Results for point defects in crystals that contain niobium: substitution energy and change in volume per atom

We calculated the substitution energy and change in volume per atom of 9 point defects in crystals that contain niobium with PBE, using the unnamed code. The results are collected in the table.

| crystal | crystal structure | defect | substitution energy (eV) | change in volume (%) |
|---|---|---|---|---|
| TiNb3N4 | Imm2 | Pb-doped, cell of 32 atoms | 7.26 | 3.39 |
| TiTa2NbC4 | R3m | Ag-doped, cell of 32 atoms | 7.23 | 1.79 |
| Na2TaNbO6 | R3 | N-doped, cell of 30 atoms | 5.16 | 0.80 |
| NbVN2 | Pmm2 | Ni-doped, cell of 32 atoms | 3.61 | 0.40 |
| NbReSi | P-62m | Al-doped, cell of 27 atoms | 0.77 | 0.58 |
| Nb3Al8 | C2/m | Ge-doped, cell of 33 atoms | 0.17 | 0.05 |
| Nb5C2N3 | Cm | Ti-doped, cell of 30 atoms | 0.00 | -0.52 |
| NbSiC2 | P3m1 | Ta-doped, cell of 32 atoms | -0.15 | 0.02 |
| TaNbN2 | Imm2 | O-doped, cell of 32 atoms | -0.78 | 0.13 |

The largest change in volume per atom in the table was found for Pb-doped TiNb3N4, at 3.39 %. The smallest change in volume per atom was that of Ti-doped Nb5C2N3, at -0.52 %. Crystals with a higher substitution energy mostly had a larger change in volume per atom as well, though not in every case. An exception to this was found in Ti-doped Nb5C2N3 compared with O-doped TaNbN2: 0.00 eV against -0.78 eV for the substitution energy, which is higher for Ti-doped Nb5C2N3, but -0.52 % against 0.13 % for the change in volume per atom, which is smaller for Ti-doped Nb5C2N3. Pb-doped TiNb3N4 and Ag-doped TiTa2NbC4 had nearly the same substitution energy (7.26 eV and 7.23 eV) but clearly different changes in volume per atom (3.39 % and 1.79 %). All defects were treated as neutral. Their energies refer to atoms exchanged with the pure elements.